## Computed band gaps of crystals of space group C2

I computed band gaps for 7 crystals of space group C2 with LDA, using GPAW 26.7.0. The results are in the table. I relaxed all crystal structures with PBEsol before these calculations. The mean atomic mass is not computed. I derived it from the formula.

| crystal | band gap (eV) | mean atomic mass (u) |
|---|---|---|
| CuPt | 0.000 | 129.31 |
| GaIn3Te2Se2 | 0.000 | 103.42 |
| GeSnSe2S2 | 1.430 | 68.90 |
| Si2SnO6 | 3.188 | 30.10 |
| KLiTaNbO6 | 3.769 | 41.59 |
| Ti2GeO6 | 3.784 | 29.37 |
| ZrHfO4 | 4.585 | 55.62 |

- I split the table: 4 crystals contain oxygen, with a mean band gap of 3.832 eV. The rest have a mean of 0.477 eV.
- The mean atomic mass and the band gap tend to move in opposite directions here.
- ZrHfO4 and Si2SnO6 go against this. ZrHfO4 has the higher mean atomic mass (55.62 u against 30.10 u), yet its band gap is larger: 4.585 eV against 3.188 eV.